Below are calculated values for 6 crystals that contain oxygen. The table gives the mean nearest-neighbour distance and density of states near the Fermi level, computed with vdW-DF3-opt1 in Quantum ESPRESSO 7.5.

<table>
<tr><th>crystal</th><th>mean nearest-neighbour distance (Å)</th><th>DOS within 0.2 eV of the Fermi level (states/eV per atom)</th></tr>
<tr><td>CoPdO2 (R-3m)</td><td>1.91</td><td>0.2</td></tr>
<tr><td>PdIrO2 (R-3m)</td><td>2.02</td><td>0.3</td></tr>
<tr><td>SrCd2O3 (Cmmm)</td><td>2.24</td><td>0.1</td></tr>
<tr><td>PdRuO2 (R-3m)</td><td>2.02</td><td>0.8</td></tr>
<tr><td>PdRhO2 (R-3m)</td><td>2.00</td><td>0.2</td></tr>
<tr><td>SrCu2O3 (Cmmm)</td><td>2.01</td><td>0.3</td></tr>
</table>

The data give no clear trend between the mean nearest-neighbour distance and the density of states near the Fermi level.